This table contains 12 oxygen interstitials in crystals that contain tellurium and their maximum shift of a host atom and defect formation energy, each calculated with MACE-MPA-0 in MACE.

\begin{tabular}{lrrrr}
\hline
crystal & crystal structure & defect & max. shift of a host atom (Å) & defect formation energy (eV) \\
\hline
GeSn2Te2Se & P3m1 & O interstitial, cell of 25 atoms & 1.00 & -1.417 \\
MgTe & wurtzite & O interstitial, cell of 37 atoms & 0.90 & -1.397 \\
In4Te3 & R-3m & O interstitial, cell of 29 atoms & 0.87 & -2.098 \\
Sn2TeS3 & Ima2 & O interstitial, cell of 25 atoms & 0.76 & -1.249 \\
Pb2TeS & R-3m & O interstitial, cell of 29 atoms & 0.64 & -0.719 \\
PbTe & rock salt & O interstitial, cell of 33 atoms & 0.61 & -0.831 \\
Zn2TeSe & Cm & O interstitial, −1.5\% biaxial strain in the (11-20) plane, cell of 33 atoms & 0.59 & -0.261 \\
ZnHg2Te3 & C2 & O interstitial, cell of 25 atoms & 0.54 & -1.034 \\
CaGa2GeTe & P6\_3mc & O interstitial, cell of 31 atoms & 0.52 & -4.077 \\
RuTe2 & Pa-3 & O interstitial, cell of 25 atoms & 0.47 & 1.267 \\
GeTe & R3m & O interstitial, cell of 33 atoms & 0.42 & -0.848 \\
Hf2SiGeTe2 & P-4m2 & O interstitial, cell of 25 atoms & 0.31 & -2.585 \\
\hline
\end{tabular}

The maximum shift of a host atom varies without clear dependence on the defect formation energy in this table. The maximum shift of a host atom ranges from 0.31 Å for the O interstitial in Hf2SiGeTe2 to 1.00 Å for the O interstitial in GeSn2Te2Se. Defect energies are for neutral defects, with atoms exchanged with the pure elements.